For this table we took 10 crystals that contain niobium and ran r2SCAN calculations in VASP 6.6.1 to get their formation energies. The mean atomic mass column came from the formulas, not from the calculations.

| crystal | structure | formation energy (eV/atom) | mean atomic mass (u) |
|---|---|---|---|
| TaNb2In | P2/m | 0.192 | 120 |
| TaNbRh6 | P4/mmm | −0.609 | 111 |
| Ta3Nb5P8 | P3m1 | −1.061 | 78 |
| Nb4As3P | Cm | −0.872 | 78 |
| TaNbW2S8 | Pm | −0.774 | 75 |
| NbWMoC3 | P3m1 | −0.131 | 68 |
| Ba4Hf2TiNbO12 | I4/mmm | −3.527 | 62 |
| Ba2NbInO6 | Fm-3m | −2.952 | 58 |
| Nb5MoN6 | P-31m | −1.082 | 54 |
| Zr2Nb3N5 | R-3m | −1.483 | 53 |

We saw mean atomic mass follow formation energy in the main, so that a higher formation energy usually went with a higher mean atomic mass. NbWMoC3 and Ta3Nb5P8 were among the cases that broke the trend. With −0.131 eV/atom, NbWMoC3 had a formation energy that was higher than the −1.061 eV/atom of Ta3Nb5P8, and still its mean atomic mass of 68 u was lower than the 78 u of Ta3Nb5P8. Averaged over the 4 crystals that contain tantalum, the formation energy came to −0.563 eV/atom, and over the rest to −1.675 eV/atom.